We calculate the minimum direct gaps of 16 crystals of space group R3m with SCAN, running GPAW, and collect the results in this table. The crystal structures come from an earlier relaxation with r2SCAN. The mean atomic mass column needs only the formula of each crystal, not a calculation.

```
crystal    mean atomic mass (u)  minimum direct gap (eV)
GeSn3Se4                     93                      0.3
KNbSe3                       74                      0.9
AlInAs2                      73                      0.9
GaInAsP                      73                      0.6
KSe3Br                       71                      1.4
GaBSbAs                      69                      1.0
TiSnPb2O6                    68                      3.1
GaInP2                       62                      1.0
SiGe3                        61                      0.6
LuGaO3                       59                      1.7
GaInO3                       47                      1.2
KNbS3                        46                      1.6
KS3Br                        43                      2.0
KNbO3                        36                      3.7
KBrO3                        33                      4.1
ScGaO3                       33                      2.5
```

A larger minimum direct gap generally goes with a lower mean atomic mass in this table. KSe3Br and SiGe3 run against this tendency: KSe3Br has the larger minimum direct gap (1.4 eV against 0.6 eV), yet its mean atomic mass is higher (71 u against 61 u).

The tendency likewise fails for TiSnPb2O6 and GaInO3. With 3.1 eV, the minimum direct gap of TiSnPb2O6 is larger than the 1.2 eV of GaInO3, while the mean atomic mass of TiSnPb2O6 is higher, at 68 u against 47 u. The table's largest minimum direct gap belongs to KBrO3 (4.1 eV), its smallest to GeSn3Se4 (0.3 eV). For the 6 crystals that contain oxygen, the minimum direct gap averages 2.7 eV, compared with 1.0 eV for the rest. The series KNbO3 3.7 eV, KNbS3 1.6 eV, KNbSe3 0.9 eV replaces one element by the next one down its group, and the minimum direct gap drops at every step.